### Defect formation energy and gap between filled and empty levels of point defects in crystals that contain chlorine

Here we give the defect formation energy and gap between filled and empty levels of 11 point defects in crystals that contain chlorine. The values come from PBE calculations in VASP 6.6.1.

```
crystal    crystal structure                                                                 defect  defect formation energy (eV)  gap between filled and empty levels (eV)
CsRbICl                 P4mm                                           Rb vacancy, cell of 31 atoms                         4.134                                      0.00
Cs2PtCl6               Fm-3m                                           Cs vacancy, cell of 35 atoms                         5.370                                      0.00
CsRbZrCl6              F-43m                                           Cs vacancy, cell of 35 atoms                         5.471                                      0.00
CsCaCl3                 Cmmm  Ca vacancy, −1.5% biaxial strain in the (110) plane, cell of 29 atoms                         9.696                                      0.00
Ca6BiPCl6             P4/mmm                             Cl vacancy (site 2 of 3), cell of 27 atoms                         4.360                                      0.06
Cs3Sb2Cl9               P321                                           Sb vacancy, cell of 27 atoms                         4.559                                      0.10
RbNiCl3             P6_3/mmc                                           Cl vacancy, cell of 29 atoms                         1.752                                      0.17
Rb2TeCl6               Fm-3m                                      Cl interstitial, cell of 37 atoms                         1.212                                      0.81
AgCl               rock salt                                       O interstitial, cell of 33 atoms                         1.265                                      0.89
KNaCl2                  R-3m                                       O interstitial, cell of 29 atoms                         1.114                                      3.32
Li2BrCl                 R-3m                                    Cl-on-Br antisite, cell of 28 atoms                        −0.462                                      5.12
```

- The mean gap between filled and empty levels is 0.02 eV for the 5 crystals that contain caesium, and 1.73 eV for the rest.
- The table shows a trend. When the defect formation energy is higher, the gap between filled and empty levels is mostly smaller.
- Among the departures from this tendency is the Sb vacancy in Cs3Sb2Cl9. Its defect formation energy of 4.559 eV exceeds the 4.134 eV of the Rb vacancy in CsRbICl, whereas its gap between filled and empty levels (0.10 eV) is larger than the 0.00 eV found for the Rb vacancy in CsRbICl.